We calculated the mean nearest-neighbour distance, formation energy, bulk modulus and Young's modulus of 8 crystals of two elements with revPBE, using SIESTA 5.4.2. The results are shown in the table below.

| crystal | structure | mean nearest-neighbour distance (Å) | formation energy (eV/atom) | bulk modulus (GPa) | Young's modulus (GPa) |
|---|---|---|---|---|---|
| SiC | P6_3mc | 1.905 | −0.228 | 211 | 437 |
| TiN | zinc blende | 2.001 | −1.507 | 190 | 207 |
| TiN | rock salt | 2.137 | −1.798 | 265 | 442 |
| Ge3C | P-4m2 | 2.221 | 0.578 | 81 | 139 |
| SiGe3 | P-4m2 | 2.485 | 0.025 | 63 | 121 |
| ZnSe | zinc blende | 2.532 | −0.681 | 44 | 50 |
| NaBr | P6_3/mmc | 2.981 | −1.688 | 14 | 11 |
| LaBi | NiAs type | 3.401 | −0.915 | 43 | 55 |

The crystal with the highest formation energy is Ge3C (0.578 eV/atom), and the one with the lowest formation energy is TiN (rock salt) (−1.798 eV/atom). In this table, the mean nearest-neighbour distance and the formation energy do not seem to be related in any clear way.